Results for crystals with the hcp structure: elastic constant C11 and lattice parameter c

The table lists 12 crystals with the hcp structure with their elastic constant C11 and lattice parameter c, all calculated with MACE-MPA-0 in MACE.

```
crystal	C11 (GPa)	c (Å)
Na	13	6.086
Mg	63	5.176
Sc	72	5.108
Hf	168	5.058
Zn	130	4.985
Ag	119	4.815
Os	851	4.327
Ru	676	4.301
Cu	200	4.211
Ni	332	4.060
Co	331	4.026
Be	317	3.538
```

Sorting by lattice parameter c roughly sorts by elastic constant C11 as well, but in the opposite direction. This does not hold for Os against Be. With 4.327 Å its lattice parameter c is larger than the 3.538 Å of Be, but its elastic constant C11 is higher: 851 GPa compared with 317 GPa. The largest lattice parameter c in the set belongs to Na at 6.086 Å, the smallest to Be at 3.538 Å.